Computed ionisation energy, electron affinity and minimum direct gap of films that contain gallium

Below are the ionisation energy, electron affinity and minimum direct gap of 19 films that contain gallium. These were computed, not measured. We used r2SCAN as run in VASP. The geometries came from an earlier relaxation with PBE.

| crystal | crystal structure | film | ionisation energy (eV) | electron affinity (eV) | minimum direct gap (eV) |
|---|---|---|---|---|---|
| GaInTe2(11-20) | R-3m | 8.6 Å | 5.21 | 4.878 | 0.56 |
| GaIn3Sb4(010) | Cm | 6.9 Å | 4.82 | 4.378 | 0.69 |
| GaIn2Sb3(100) | I-4m2 | 9.2 Å | 4.76 | 4.050 | 0.71 |
| GaIn5As6(010) | Cm | 13.0 Å | 5.07 | 4.304 | 0.77 |
| Al3GaPN3(11-20) | P3m1 | 8.3 Å | 4.72 | 3.758 | 0.96 |
| AlGa2In2P5(11-20) | R3m | 6.0 Å | 5.64 | 4.764 | 0.98 |
| Ga3In2P5(010) | Cm | 6.0 Å | 5.54 | 4.733 | 1.17 |
| GaAs(110) | – | 10 Å, As at the surface | 5.20 | 4.074 | 1.26 |
| AlGaSbP(11-20) | R3m | 8.3 Å | 5.24 | 4.054 | 1.40 |
| GaIn4As3P2(100) | Imm2 | 4.2 Å | 5.39 | 3.817 | 1.58 |
| LiGaO2(110) | P4/mmm | 8.5 Å | 6.02 | 4.736 | 1.61 |
| Al2Ga2InAs5(11-20) | R3m | 8.2 Å | 5.37 | 3.953 | 1.61 |
| GaInAsN(11-20) | P3m1 | 3.7 Å | 5.39 | 3.760 | 1.63 |
| Ga5As4P(11-20) | R3m | 8.1 Å | 5.29 | 3.917 | 1.63 |
| GaAlP2(11-20) | R3m | 7.8 Å | 5.85 | 4.198 | 2.01 |
| Ga5As2P3(100) | I-4m2 | 4.0 Å | 5.53 | 3.495 | 2.04 |
| ScAlGaN3(010) | Imm2 | 8.8 Å | 4.65 | 2.284 | 2.37 |
| GaAlN2(010) | Cm | 6.3 Å | 6.11 | 3.449 | 2.66 |
| ScGaO3(100) | C2/m | 12.7 Å | 6.81 | 2.800 | 4.01 |

A larger electron affinity generally went with a smaller minimum direct gap. This was a tendency, not a strict rule. GaAlP2(11-20) went against this. Its electron affinity was larger than that of Al3GaPN3(11-20) (4.198 eV against 3.758 eV). Yet its minimum direct gap was larger: 2.01 eV against 0.96 eV. The largest minimum direct gap belonged to ScGaO3(100). It came to 4.01 eV. The smallest belonged to GaInTe2(11-20), at 0.56 eV. Among the crystals that contain indium, 9 in all, the minimum direct gap averaged 1.08 eV. The remaining crystals averaged 1.99 eV.